### Calculated maximum gap near the Fermi level and maximum atomic spin moment of point defects in crystals that contain gallium

Calculations with r2SCAN in GPAW give the maximum gap near the Fermi level and maximum atomic spin moment listed below for 19 point defects in crystals that contain gallium. All calculations use crystal structures that had previously been relaxed with PBEsol.

| crystal | crystal structure | defect | max. gap near the Fermi level (eV) | max. spin moment of an atom (μB) |
|---|---|---|---|---|
| Al2GaAs2P | P3m1 | Ga vacancy, cell of 23 atoms | 1.284 | 0.22 |
| GaSe | – | Ga-on-Se antisite, sheet, cell of 32 atoms | 0.838 | 0.12 |
| GaAlN2 | C222 | Hg-doped, −1.5% biaxial strain in the (110) plane, cell of 32 atoms | 2.225 | 0.09 |
| GaAlP2 | R3m | Ga-on-P antisite (next to 3 Al and 1 Ga), cell of 28 atoms | 0.783 | 0.29 |
| AlGaCu2O4 | P-3m1 | Al vacancy, cell of 31 atoms | 1.133 | 0.21 |
| Ga2O3 | R-3c | 25% Cd | 2.450 | 0.13 |
| Al2Ga2SiO8 | C2/m | Al vacancy, cell of 25 atoms | 3.542 | 0.44 |
| AlGaO3 | C2/m | Pb-doped, cell of 30 atoms | 1.766 | 0.25 |
| AlGa2P3 | I-4m2 | P vacancy (next to 2 Al and 2 Ga), cell of 29 atoms | 0.998 | 0.11 |
| Al2Ga5As7 | R3m | Ga vacancy (site 4 of 5), cell of 41 atoms | 0.499 | 0.12 |
| Ga3AsP2 | I-4m2 | P vacancy, cell of 29 atoms | 0.561 | 0.06 |
| AlGa4InN6 | Cm | N interstitial, cell of 37 atoms | 0.486 | 0.26 |
| AlGa2In3P6 | Pm | In vacancy (site 3 of 3), cell of 23 atoms | 1.256 | 0.20 |
| AlGa5P6 | P3m1 | P vacancy (site 5 of 6), cell of 35 atoms | 0.877 | 0.06 |
| Al2GaIn2P5 | Cm | In vacancy (site 2 of 2), cell of 29 atoms | 0.479 | 0.14 |
| GaN | wurtzite | Ga vacancy, cell of 35 atoms | 1.520 | 0.28 |
| GaAl3N4 | P-43m | N vacancy, cell of 31 atoms | 2.590 | 0.15 |
| AlGaIn2O6 | Cm | Zn-doped, cell of 30 atoms | 2.300 | 0.14 |
| AlGaCl6 | – | Pb-doped, sheet, cell of 32 atoms | 2.797 | 0.21 |

There is no clear tendency linking the maximum gap near the Fermi level to the maximum atomic spin moment here.